# Calculated density, volume per atom and formation energy of crystals that contain antimony

For 6 crystals that contain antimony I have computed the density, volume per atom and formation energy with PBEsol, using VASP. The results are collected in the table below. The mean atomic mass is derived from the formula of each crystal and not from the calculations.

```
crystal	structure	density (g/cm³)	volume per atom (Å³)	formation energy (eV/atom)	mean atomic mass (u)
Pt2Sb3	P6_3/mmc	11.294	22.214	-0.32	151.09
InAu2Sb3	Imm2	8.852	27.325	0.00	145.67
Cs2AuSbI6	P4/mmm	5.426	41.191	-0.92	134.59
InSbTe2S	Pm	6.043	28.788	-0.23	104.77
AlSbAs2	P-4m2	4.520	27.424	0.08	74.65
Ag3SbO4	P-43n	7.100	14.891	-0.55	63.67
```

Of the crystals in the table, Cs2AuSbI6 has the largest volume per atom, 41.191 Å³, and Ag3SbO4 the smallest, 14.891 Å³. There is a tendency, though not a strict one, for the density to decrease as the volume per atom increases. Consider Pt2Sb3 and Ag3SbO4. The volume per atom is 22.214 Å³ for Pt2Sb3 and 14.891 Å³ for Ag3SbO4, so Pt2Sb3 has the larger volume per atom. Its density, however, is higher: 11.294 g/cm³, as against 7.100 g/cm³. I attribute the greater density of Pt2Sb3 to its heavier atoms alone: on average they weigh 151.09 u, against 63.67 u in Ag3SbO4. This more than compensates for the larger volume each atom occupies in Pt2Sb3.